### Shear modulus, lattice parameter a and elastic constant C11 computed for a set of crystals of the CsCl type

We calculated shear modulus, lattice parameter a and elastic constant C11 for 9 crystals of the CsCl type. All values come from SevenNet-l3i5 calculations carried out in SevenNet.

```
crystal  shear modulus (GPa)  a (Å)  C11 (GPa)
SrTl                    8.48  4.114       33.1
LiMg                    8.27  3.430       30.4
InPd                    7.34  3.309      115.2
MgAu                    9.03  3.308       87.3
MgPd                   12.24  3.189       98.6
AlIr                   42.03  3.017      253.1
AlRh                   48.39  3.006      224.3
AlCo                   86.69  2.854      257.8
MnSi                   63.24  2.818      207.5
```

There is a general tendency for a larger lattice parameter a to go with a lower shear modulus. The tendency does not hold for SrTl and InPd. Although the lattice parameter a of SrTl is larger (4.114 Å compared with 3.309 Å), its shear modulus of 8.48 GPa is higher than the 7.34 GPa of InPd. The highest shear modulus in the table belongs to AlCo (86.69 GPa), the lowest to InPd (7.34 GPa).